Table of surface energy and mean nearest-neighbour distance: films with (010) faces

This memo covers 10 films with (010) faces. Their surface energy and mean nearest-neighbour distance were calculated with LAMMPS 22 Jul 2025 using EAM, and the results are tabulated below.

```json
[
  {"crystal": "CoCuAg2(010)", "crystal structure": "C2/m", "film": "6.7 Å", "surface energy (J/m²)": 1.30, "mean nearest-neighbour distance (Å)": 2.5860},
  {"crystal": "Al3Cu(010)", "crystal structure": "R-3m", "film": "7.0 Å", "surface energy (J/m²)": 1.18, "mean nearest-neighbour distance (Å)": 2.5891},
  {"crystal": "ZrNi(010)", "crystal structure": "Cmcm", "film": "20.0 Å", "surface energy (J/m²)": 2.03, "mean nearest-neighbour distance (Å)": 2.6196},
  {"crystal": "ReW3(010)", "crystal structure": "Immm", "film": "4.4 Å", "surface energy (J/m²)": 2.29, "mean nearest-neighbour distance (Å)": 2.6457},
  {"crystal": "TiW2(010)", "crystal structure": "Cmmm", "film": "13.5 Å", "surface energy (J/m²)": 1.84, "mean nearest-neighbour distance (Å)": 2.7360},
  {"crystal": "TiW5(010)", "crystal structure": "Cmmm", "film": "13.5 Å", "surface energy (J/m²)": 2.68, "mean nearest-neighbour distance (Å)": 2.7389},
  {"crystal": "TaMo(010)", "crystal structure": "Cmmm", "film": "7.0 Å", "surface energy (J/m²)": 2.15, "mean nearest-neighbour distance (Å)": 2.7438},
  {"crystal": "TaW2(010)", "crystal structure": "Fmmm", "film": "11.5 Å", "surface energy (J/m²)": 2.35, "mean nearest-neighbour distance (Å)": 2.7439},
  {"crystal": "TaWMo(010)", "crystal structure": "Cmmm", "film": "13.5 Å", "surface energy (J/m²)": 2.29, "mean nearest-neighbour distance (Å)": 2.7509},
  {"crystal": "Ta2W3(010)", "crystal structure": "Fmmm", "film": "6.8 Å", "surface energy (J/m²)": 2.30, "mean nearest-neighbour distance (Å)": 2.7512}
]
```

TiW5(010) shows the highest surface energy in the table, at 2.68 J/m², whilst Al3Cu(010) shows the lowest, at 1.18 J/m². The data suggest that the mean nearest-neighbour distance is generally larger for crystals with a higher surface energy. TiW5(010) and TaWMo(010) are an exception: the surface energy of TiW5(010) is higher (2.68 J/m² against 2.29 J/m²), but its mean nearest-neighbour distance of 2.7389 Å is smaller than that of TaWMo(010) (2.7509 Å).